### Minimum direct gaps computed for crystals that contain oxygen

Listed below are 14 crystals that contain oxygen with their minimum direct gaps, as calculated with LDA in CP2K 2026.2. Before these calculations, all structures had been relaxed using PBE. The column of mean atomic masses was obtained from the formulas, not from the calculations.

| crystal | structure | mean atomic mass (u) | minimum direct gap (eV) |
|---|---|---|---|
| Zn4CdSnO6 | Cm | 49 | 1.07 |
| SnSiO4 | Cmmm | 35 | 1.56 |
| CaTi2PbO6 | P4/mmm | 44 | 1.93 |
| Al2O3 | Pbcn | 20 | 5.21 |
| Sc2AlGaO6 | R3 | 28 | 4.36 |
| ZnIn2O4 | spinel | 51 | 0.99 |
| PbTiO3 | I4/m | 61 | 2.33 |
| TiSnPb2O6 | Amm2 | 68 | 1.87 |
| LaGa3B4O12 | R32 | 29 | 4.22 |
| YScAl2O6 | P-3m1 | 28 | 4.04 |
| LaSc2AlO6 | R3 | 35 | 4.14 |
| La2O3 | P-3m1 | 65 | 3.82 |
| CaLaGaO4 | I4mm | 45 | 3.54 |
| LaY3B4O12 | R32 | 32 | 4.49 |

A higher mean atomic mass mostly went together with a smaller minimum direct gap. The tendency did not hold for La2O3 and SnSiO4. With a higher mean atomic mass (65 u against 35 u), La2O3 nevertheless had the larger minimum direct gap of the two (3.82 eV against 1.56 eV). Another exception was found for TiSnPb2O6 and ZnIn2O4. Although TiSnPb2O6 had the higher mean atomic mass, at 68 u compared with 51 u for ZnIn2O4, its minimum direct gap (1.87 eV) was larger than that of ZnIn2O4 (0.99 eV).